Table of shear modulus and maximum zone-centre phonon frequency without LO shift for crystals that contain aluminium

Using LAMMPS with EAM, we calculated the shear modulus and maximum zone-centre phonon frequency without LO shift of 10 crystals that contain aluminium. The table summarises these values.

| crystal | structure | shear modulus (GPa) | max. phonon at Γ, no LO shift (cm⁻¹) |
|---|---|---|---|
| Al2CoNi | P2_1 | 75.0 | 416.3 |
| Al5Cu | Cmmm | 56.8 | 407.1 |
| AlCu5 | C2/m | 52.1 | 302.4 |
| AlCo2Ag | P-6m2 | 46.0 | 299.4 |
| Al7Pt | Fm-3m | 43.3 | 331.3 |
| Ti2Al5Pt | P2 | 33.1 | 326.2 |
| Al2Cu3Ag | P3m1 | 30.3 | 277.1 |
| Al5Ag | P2/m | 27.1 | 283.5 |
| Al6Ag | C2/m | 26.2 | 268.4 |
| TaAl6Cu | P4/mmm | 25.0 | 294.1 |

Crystals with a higher maximum zone-centre phonon frequency without LO shift mostly have a higher shear modulus as well, although this is a tendency rather than a strict rule. Not every pair follows this. Although Al7Pt has a higher maximum zone-centre phonon frequency without LO shift than AlCu5 (331.3 cm⁻¹ against 302.4 cm⁻¹), its shear modulus is lower (43.3 GPa against 52.1 GPa). Likewise, Ti2Al5Pt and AlCo2Ag do not follow the tendency. With 326.2 cm⁻¹, the maximum zone-centre phonon frequency without LO shift of Ti2Al5Pt is higher than the 299.4 cm⁻¹ of AlCo2Ag, but its shear modulus of 33.1 GPa is lower than the 46.0 GPa found for AlCo2Ag. Although AlCo2Ag and TaAl6Cu share nearly the same maximum zone-centre phonon frequency without LO shift, 299.4 cm⁻¹ and 294.1 cm⁻¹, they differ clearly in shear modulus, which is 46.0 GPa for AlCo2Ag and 25.0 GPa for TaAl6Cu. The shear modulus ranges from 25.0 GPa for TaAl6Cu up to 75.0 GPa for Al2CoNi. The 4 crystals that contain silver have a mean shear modulus of 32.4 GPa, while the others have a mean of 47.5 GPa.